The values of gap between filled and empty levels, substitution energy, change in volume per atom and distance to the site's neighbours below were calculated, not measured. They cover 10 point defects in crystals that contain magnesium and were obtained with PBEsol in VASP 6.6.1.

| crystal | crystal structure | defect | gap between filled and empty levels (eV) | substitution energy (eV) | change in volume (%) | mean distance to neighbours (Å) |
|---|---|---|---|---|---|---|
| Mg3Te2Se | Imm2 | Zn-doped, cell of 30 atoms | 1.984 | 0.981 | -1.09 | 2.602 |
| MgCdTe2 | R3m | Zn-doped, −2% biaxial strain in the (0001) plane, cell of 28 atoms | 1.252 | 0.859 | -0.79 | 2.637 |
| Mg3ZnO4 | Pm-3m | Li-doped, cell of 64 atoms | 0.000 | -0.374 | -0.67 | 2.151 |
| MgS | NiAs type | Mn-doped, cell of 36 atoms | 1.272 | 2.094 | -0.27 | 2.577 |
| MgZn3O4 | P3m1 | Ga-doped, cell of 48 atoms | 0.000 | -0.277 | 0.47 | 1.890 |
| MgCdS2 | P3m1 | Se-doped, cell of 36 atoms | 1.876 | 0.336 | 0.79 | 2.573 |
| Mg3Zn2O5 | C2/m | Al-doped, cell of 30 atoms | 0.000 | -1.423 | 0.96 | 1.976 |
| CaMgSi2O6 | C2/c | Bi-doped, cell of 40 atoms | 0.327 | 7.647 | 6.68 | 2.401 |
| Mg7ZnO8 | P2/m | As-doped, cell of 32 atoms | 0.000 | 10.242 | 7.96 | 2.366 |
| Mg5ZnO6 | Cmmm | Bi-doped, cell of 24 atoms | 0.000 | 7.702 | 10.30 | 2.332 |

On the whole, the distance to the site's neighbours follows the gap between filled and empty levels upward. Se-doped MgCdS2 and Zn-doped MgCdTe2 go against the tendency. The gap between filled and empty levels is larger for Se-doped MgCdS2, at 1.876 eV against 1.252 eV. Its distance to the site's neighbours is still smaller, at 2.573 Å against 2.637 Å. The mean gap between filled and empty levels is 0.054 eV among the 6 crystals that contain oxygen. It is 1.596 eV among the others. All defects are treated as neutral. The energies refer to exchange of atoms with the pure elements.